## Calculated volume per atom and Debye temperature of crystals of space group Pm-3m

Calculations with PET-OMat-S in UPET 0.3.1 give the volume per atom and Debye temperature of the 10 crystals of space group Pm-3m listed below.

\begin{tabular}{lrr}
\hline
crystal & volume per atom (Å³) & elastic Debye temperature (K) \\
\hline
Pb4Te3S & 33.6 & 168.2 \\
MgPb3Se4 & 28.2 & 208.2 \\
Mn3PdN & 12.2 & 333.5 \\
NaLi3Cl4 & 18.8 & 374.8 \\
ScMn3S4 & 17.1 & 418.8 \\
Al8CoNi3 & 15.2 & 418.9 \\
Mg3PCl3 & 20.6 & 462.7 \\
RhRu3N & 12.7 & 517.5 \\
Ta3NbC4 & 11.3 & 548.6 \\
Zr3HfN4 & 12.0 & 559.2 \\
\hline
\end{tabular}

The Debye temperature ranges from 168.2 K for Pb4Te3S to 559.2 K for Zr3HfN4. In general, the volume per atom is smaller where the Debye temperature is higher, though not in every case. The tendency does not hold for Mg3PCl3 and Mn3PdN. The Debye temperature of Mg3PCl3 is higher (462.7 K against 333.5 K), but its volume per atom is larger (20.6 Å³ against 12.2 Å³).